# Crystals that contain bismuth compared by Debye temperature, longitudinal speed of sound and minimum direct gap

VASP 6.6.1 calculations with PBEsol gave the Debye temperature, longitudinal speed of sound and minimum direct gap of the 19 crystals that contain bismuth in the table.

| crystal | structure | elastic Debye temperature (K) | longitudinal speed of sound (km/s) | minimum direct gap (eV) |
|---|---|---|---|---|
| NaMgBi | P4/nmm | 182.4 | 3.00 | 0.17 |
| Al8BiAs7 | Pmm2 | 343.1 | 5.32 | 0.55 |
| Al3BiAs2 | Imm2 | 295.2 | 4.69 | 0.60 |
| LiBiSe2 | R-3m | 224.0 | 3.37 | 0.90 |
| LiBiTe2 | R-3m | 187.5 | 3.00 | 1.04 |
| CuBiO2 | R-3m | 210.2 | 4.23 | 1.21 |
| CsBiSe2 | R-3m | 180.4 | 3.11 | 1.35 |
| RbBiSe2 | R-3m | 191.2 | 3.21 | 1.43 |
| GaAg2BiO4 | P-3m1 | 245.2 | 4.25 | 1.60 |
| NaTi2BiO6 | Fm-3m | 582.2 | 7.22 | 1.72 |
| SrBiSbO6 | P312 | 346.2 | 4.80 | 1.97 |
| Ba2YBiO6 | Fm-3m | 423.4 | 5.63 | 2.27 |
| YBiO3 | P-3m1 | 308.3 | 4.89 | 2.28 |
| NaTi2BiO6 | P4mm | 350.4 | 4.67 | 2.39 |
| NaTiSnBiO6 | R3 | 459.4 | 5.89 | 2.50 |
| Cs2AgBiCl6 | Fm-3m | 163.3 | 3.17 | 2.67 |
| Rb2AgBiCl6 | Fm-3m | 165.0 | 3.30 | 2.67 |
| AlBiO3 | R3c | 459.9 | 5.41 | 2.92 |
| Ba2BiPO6 | Fm-3m | 433.7 | 5.72 | 3.00 |

On the whole, the Debye temperature is higher for crystals whose longitudinal speed of sound is higher. An exception: YBiO3 has a higher longitudinal speed of sound than NaTi2BiO6 (P4mm) (4.89 km/s against 4.67 km/s), yet its Debye temperature is lower (308.3 K against 350.4 K).

Rb2AgBiCl6 is another exception: its longitudinal speed of sound is higher than that of LiBiTe2 (3.30 km/s against 3.00 km/s), yet its Debye temperature, 165.0 K, is lower than the 187.5 K of LiBiTe2. Mean longitudinal speed of sound: 5.93 km/s for the 3 crystals that contain titanium, 4.19 km/s for the remaining ones.

Calculations of this kind do not show whether all of these crystals can be made. Some exist only on paper.